### Comparison of formation energy, minimum optical phonon frequency, elastic constant C44 and transverse speed of sound across crystals that contain calcium

This page collects the formation energy, minimum optical phonon frequency, elastic constant C44 and transverse speed of sound of 7 crystals that contain calcium, as calculated with SevenNet-l3i5+D3(BJ) in SevenNet.

```
crystal      structure  formation energy (eV/atom)  min. optical phonon at Γ (cm⁻¹)  C44 (GPa)  transverse speed of sound (km/s)
Ca2TiSiO6       P4/mmm                      −3.052                           −55.11      123.8                              5.45
Ca2TaAlO6       P4/mmm                      −3.081                           −64.90       85.5                              4.32
BaCaSn2O6       P4/mmm                      −2.252                          −122.10       69.8                              3.71
BaCaHf2O6       P4/mmm                      −3.408                          −121.44       65.0                              3.49
Ca4PdS6           R-3c                      −1.650                            25.77       26.4                              2.70
CaLiGaAs2         P3m1                      −0.795                            71.29       25.2                              2.30
Sr2Ca2BiSbO       I4mm                      −1.672                            54.68       14.0                              2.01
```

The formation energy and the minimum optical phonon frequency go roughly together in this table, in that a higher formation energy usually comes with a higher minimum optical phonon frequency. One exception is BaCaSn2O6 against Ca2TaAlO6: BaCaSn2O6 has the higher formation energy (−2.252 eV/atom against −3.081 eV/atom), yet its minimum optical phonon frequency is lower, at −122.10 cm⁻¹ compared with −64.90 cm⁻¹. Of all the entries, CaLiGaAs2 comes out with the highest minimum optical phonon frequency (71.29 cm⁻¹) and BaCaSn2O6 with the lowest minimum optical phonon frequency (−122.10 cm⁻¹).

Negative values in the phonon table stand for imaginary frequencies, which means the structure is not stable in this form.